Table of defect formation energy and maximum shift of a host atom for point defects in crystals that contain magnesium

The table lists the defect formation energy and maximum shift of a host atom of 6 point defects in crystals that contain magnesium. All values were calculated with PBEsol in GPAW.

| crystal | crystal structure | defect | defect formation energy (eV) | max. shift of a host atom (Å) |
|---|---|---|---|---|
| MgZn3O4 | P3m1 | H interstitial, cell of 33 atoms | 1.2 | 0.785 |
| MgFe2O4 | I4_1/amd | Fe-on-Mg antisite, cell of 28 atoms | 2.9 | 0.114 |
| MgZn2 | cubic Laves | Mg vacancy, cell of 23 atoms | 1.1 | 0.150 |
| Li3Mg3Hg2 | P-6m2 | Mg-on-Li antisite, cell of 24 atoms | 0.1 | 0.067 |
| Mg2Ge | antifluorite | Mg-on-Ge antisite, cell of 24 atoms | 3.0 | 0.066 |
| MgZnGe2O6 | R3 | Zn-on-Ge antisite (site 2 of 2), cell of 40 atoms | 4.5 | 0.138 |

The data give no clear trend between the defect formation energy and the maximum shift of a host atom. The defect formation energy is highest for the Zn-on-Ge antisite in MgZnGe2O6, with 4.5 eV. It is lowest for the Mg-on-Li antisite in Li3Mg3Hg2, with 0.1 eV.